**On the elastic constant C13, elastic constant C44, maximum zone-centre phonon frequency without LO shift and elastic constant C12 of crystals of three elements**

For 11 crystals of three elements, elastic constant C13, elastic constant C44, maximum zone-centre phonon frequency without LO shift and elastic constant C12 were calculated with PET-OMat-S in UPET and are tabulated below.

```
crystal    structure  C13 (GPa)  C44 (GPa)  max. phonon at Γ, no LO shift (cm⁻¹)  C12 (GPa)
EuPbTe2         R-3m         29      31.18                                102.02         20
PdPt2Sn6       P-3m1         86       3.76                                138.64         86
BaGa4Ag3      P4/mmm         35      11.99                                163.41         27
AuPtSn2        P-3m1         74      25.42                                171.40         78
CoPtTe2        P-3m1         81      16.89                                186.64         78
TiTaCo2       P4/mmm        155      70.63                                269.70        142
Nb3Mn3Al2        R3m         88      58.20                                332.52         91
Al3CoNi          R3m         71      64.44                                365.79         87
ZrWSi           P3m1        125      80.78                                412.56         89
BeFeCo2       P4/mmm        131     140.77                                420.16         61
TiAlN2        P4/mmm        124     145.08                                582.57         97
```

Where the elastic constant C44 is higher, the maximum zone-centre phonon frequency without LO shift is usually higher too. One case against the tendency is EuPbTe2 versus BaGa4Ag3: elastic constant C44 31.18 GPa against 11.99 GPa, but maximum zone-centre phonon frequency without LO shift 102.02 cm⁻¹ against 163.41 cm⁻¹, so the maximum zone-centre phonon frequency without LO shift of EuPbTe2 is lower. Mean maximum zone-centre phonon frequency without LO shift: 426.96 cm⁻¹ for the 3 crystals that contain aluminium, 233.07 cm⁻¹ for the others. Values of maximum zone-centre phonon frequency without LO shift run from 102.02 cm⁻¹ (EuPbTe2) up to 582.57 cm⁻¹ (TiAlN2).